This section reports calculated maximum gap near the Fermi level and maximum atomic spin moment for 11 chlorine vacancies in crystals that contain chlorine. All values come from PBEsol calculations carried out in GPAW.

```
crystal    crystal structure                                                                              defect  max. gap near the Fermi level (eV)  max. spin moment of an atom (μB)
CsRbPdCl6              F-43m                                                        Cl vacancy, cell of 35 atoms                               0.392                             0.440
Na2MnCl4                Pbam                                          Cl vacancy (4-fold site), cell of 27 atoms                               1.167                             4.263
Ca3AsCl3               Pm-3m                                                        Cl vacancy, cell of 27 atoms                               1.168                             0.022
Cs2SnCl6               Fm-3m                                                        Cl vacancy, cell of 35 atoms                               1.762                             0.221
LiAgCl2                 R-3m                                                        Cl vacancy, cell of 27 atoms                               2.039                             0.087
Li6BrCl5                P2/m                                          Cl vacancy (site 2 of 3), cell of 23 atoms                               2.753                             0.017
Li2BrCl                 P3m1                                                        Cl vacancy, cell of 35 atoms                               3.319                             0.029
K4BrCl3                 R-3m  Cl vacancy (site 2 of 2), +1% biaxial strain in the (0001) plane, cell of 31 atoms                               3.596                             0.007
NaCl               rock salt                                                        Cl vacancy, cell of 53 atoms                               3.942                             0.014
NaLiCl2               P4/mmm                                Cl vacancy (next to 4 Li and 2 Na), cell of 31 atoms                               4.021                             0.021
RbCl               rock salt                                                        Cl vacancy, cell of 31 atoms                               4.088                             0.010
```

Crystals with a larger maximum gap near the Fermi level tend, on the whole, to have a smaller maximum atomic spin moment. An exception is the Cl vacancy in LiAgCl2 compared with the Cl vacancy in Ca3AsCl3: although the maximum gap near the Fermi level of the Cl vacancy in LiAgCl2 is larger (2.039 eV against 1.168 eV), its maximum atomic spin moment is larger (0.087 μB against 0.022 μB). Of the crystals listed, the Cl vacancy in Na2MnCl4 has the largest maximum atomic spin moment, at 4.263 μB, and the Cl vacancy in K4BrCl3 the smallest maximum atomic spin moment, at 0.007 μB. Splitting the table, the 3 entries that contain sodium average 1.433 μB in maximum atomic spin moment, compared with 0.104 μB for the others.